### The density and volume per atom of crystals of space group Cm

We calculated the density and volume per atom of 16 crystals of space group Cm. The calculations used CHGNet 0.3.0 and were run in the chgnet package. The calculations do not give the mean atomic mass. It is derived from the formula of each crystal.

```
crystal	mean atomic mass (u)	density (g/cm³)	volume per atom (Å³)
Zn5Te4Se	91.6	5.355	28.414
Ga3InSbAs3	83.8	5.231	26.604
Ge2TeSe	88.0	5.606	26.053
GaIn3P4	67.3	4.551	24.541
Al4SbP3	40.3	2.980	22.470
Al2GaP3	36.1	2.870	20.888
Bi3SbPClO4	87.9	7.347	19.870
Zn2CdO3	48.5	5.830	13.821
Ta3NbN4O4	63.0	7.568	13.819
Ta3VN4O4	59.5	7.396	13.354
Si4GeC3	27.6	3.653	12.557
MgZn3O4	35.6	4.776	12.361
ScGaO3	32.5	4.639	11.645
Al5InN6	27.8	4.028	11.466
NbWCN	75.7	11.500	10.930
Li4Nb4SO7	34.0	5.171	10.907
```

The volume per atom is largest for Zn5Te4Se (28.414 Å³) and smallest for Li4Nb4SO7 (10.907 Å³). In general, a larger volume per atom goes with a higher mean atomic mass. Al2GaP3 and NbWCN go against this. Al2GaP3 has a larger volume per atom (20.888 Å³ against 10.930 Å³), yet its mean atomic mass is lower (36.1 u against 75.7 u). GaIn3P4 and Bi3SbPClO4 also break the trend. GaIn3P4 has the larger volume per atom (24.541 Å³ against 19.870 Å³), but its mean atomic mass is lower (67.3 u against 87.9 u).